Reading a table of crystals that contain platinum: Young's modulus, density and elastic constant C12

Consider the following 9 crystals that contain platinum. Their Young's modulus, density and elastic constant C12 were calculated using UPET 0.3.1 at the PET-OMat-S level, and the results are given in the table.

```
crystal    structure  Young's modulus (GPa)  density (g/cm³)  C12 (GPa)
PdPtW6        P4/mmm                 261.75             18.4      225.0
AlPt3     Cu3Au type                 209.61             16.9      182.9
MnPt3     Cu3Au type                 196.79             17.6      156.4
Ni2CuPt        P-6m2                 193.70             12.4      147.9
Co3PdPt3          R3                 188.56             15.0      129.8
Ga2PtRu       P4/mmm                 162.37             12.5      161.0
TiAl2Pt      Heusler                 110.92              8.1      117.0
Al2Pt         I4/mcm                  87.77              8.4      142.3
InPt       CsCl type                  74.41             14.1      122.2
```

Crystals with a higher Young's modulus tend, on the whole, to have a higher density as well. This does not hold for every pair. Although the Young's modulus of Ni2CuPt (193.70 GPa) is higher than that of InPt (74.41 GPa), the density of Ni2CuPt is lower: 12.4 g/cm³ against 14.1 g/cm³. Compare MnPt3 and Ni2CuPt. Their Young's moduli are nearly equal (196.79 GPa and 193.70 GPa), whereas the density is 17.6 g/cm³ for the one and 12.4 g/cm³ for the other. The 3 crystals that contain aluminium have a mean density of 11.1 g/cm³, while the others average 15.0 g/cm³. Looking down the density column, the values run from 8.1 g/cm³ for TiAl2Pt up to 18.4 g/cm³ for PdPtW6.